Results for carbon-doped crystals: maximum gap near the Fermi level and substitution energy

Using Quantum ESPRESSO with PBE, we computed the maximum gap near the Fermi level and substitution energy of 8 carbon-doped crystals. The table gives the values.

\begin{tabular}{lrrrr}
\hline
crystal & crystal structure & defect & max. gap near the Fermi level (eV) & substitution energy (eV) \\
\hline
Si3N4 & P6\_3/m & C-doped, cell of 42 atoms & 2.660 & 3.3 \\
AlGaIn4P6 & Pm & C-doped, cell of 24 atoms & 0.578 & 3.3 \\
Al4P3N & P-43m & C-doped, cell of 32 atoms & 0.466 & 2.0 \\
Ca2NCl & P-3m1 & C-doped, cell of 36 atoms & 1.069 & 3.7 \\
AlN & wurtzite & C-doped, cell of 36 atoms & 3.225 & 4.7 \\
Al2GaIn2N5 & R3m & C-doped, cell of 30 atoms & 0.838 & 2.9 \\
Ta3Al3N8 & R-3m & C-doped, cell of 28 atoms & 0.305 & 3.9 \\
SiGe3N4O2 & P1 & C-doped, cell of 30 atoms & 1.513 & 2.8 \\
\hline
\end{tabular}

Across the table, the maximum gap near the Fermi level gave no clear indication of the substitution energy. The maximum gap near the Fermi level was largest for C-doped AlN (3.225 eV) and smallest for C-doped Ta3Al3N8 (0.305 eV). Defect energies are for neutral defects, with atoms exchanged with the pure elements.